# Calculated band gap on the k-point mesh and maximum atomic spin moment of crystals that contain iron

The table lists the band gap on the k-point mesh and maximum atomic spin moment of 9 crystals that contain iron, calculated with r2SCAN in VASP 6.6.1. Before these calculations, each structure was relaxed with PBE+U. Gaps under 0.1 eV are given as zero. Mean atomic mass is taken from the formula, not from the calculations.

```
crystal            mean atomic mass (u)  gap on the k-point mesh (eV)  max. spin moment of an atom (μB)
Na2VFeF7 (Ima2)                    26.0                          0.10                               3.8
Ca2Al2FeO6 (P1)                    26.0                          0.00                               3.4
Na2ZnFeF7 (Ima2)                   27.3                          2.20                               4.3
Ca3GaFeO6 (R-3c)                   31.1                          1.92                               4.0
Sr2LiFe3O6 (Fmmm)                  37.1                          0.00                               3.4
TiInFeO5 (P-1)                     37.3                          1.79                               4.1
CdFeTe3O8 (C2)                     52.2                          0.93                               3.6
NaLa4FeO8 (Cmmm)                   54.5                          0.95                               4.1
Fe2WPb3O9 (P-3m1)                  70.7                          1.95                               4.0
```

A larger maximum atomic spin moment mostly goes with a larger band gap on the k-point mesh in this table. TiInFeO5 has a larger maximum atomic spin moment than Fe2WPb3O9 (4.1 μB against 4.0 μB). Its band gap on the k-point mesh is nevertheless smaller: 1.79 eV against 1.95 eV.